Calculated effective electron mass, minimum direct gap and effective hole mass, crystals of three elements

16 crystals of three elements, each with its effective electron mass, minimum direct gap and effective hole mass. The numbers come from my PBE+D3 calculations in SIESTA 5.4.2. The structures were relaxed beforehand with PBEsol.

| crystal | structure | electron mass (mₑ) | minimum direct gap (eV) | hole mass (mₑ) |
|---|---|---|---|---|
| LiCuS | P4_2/mmc | 0.13 | 0.680 | 0.30 |
| CsSrCl3 | Cmcm | 0.43 | 5.629 | 1.62 |
| Ge2SiN4 | P2_1/m | 0.36 | 2.885 | 1.32 |
| ZnSnO3 | R32 | 0.19 | 1.383 | 1.77 |
| Al3InO6 | R3 | 0.36 | 3.810 | 2.24 |
| Ba2CaAs2 | Cmc2_1 | 0.37 | 1.025 | 0.46 |
| MgZn4S5 | R3m | 0.19 | 2.584 | 0.50 |
| Ga4GeO8 | C2/m | 0.26 | 2.240 | 3.13 |
| AlGa4Sb5 | R3m | 0.02 | 0.308 | 0.05 |
| Zn5SeS4 | R3m | 0.17 | 1.966 | 0.42 |
| Sr2SnO4 | I4/mmm | 0.36 | 3.187 | 1.34 |
| Ge3SnO8 | Immm | 0.20 | 0.984 | 1.34 |
| AlGa3O6 | R3 | 0.27 | 3.477 | 1.52 |
| MgSiN2 | Pna2_1 | 0.35 | 4.635 | 1.39 |
| MgHg4S5 | I-4m2 | 0.05 | 0.305 | 0.13 |
| Ga3AsP2 | P3m1 | 0.11 | 1.342 | 0.18 |

The minimum direct gap ranges from 0.305 eV for MgHg4S5 to 5.629 eV for CsSrCl3. A larger minimum direct gap tends to go with a larger effective electron mass, though not in every case. Compare MgZn4S5 and Ba2CaAs2. The minimum direct gap of MgZn4S5 is larger (2.584 eV against 1.025 eV), but its effective electron mass, 0.19 mₑ, is smaller than that of Ba2CaAs2, 0.37 mₑ.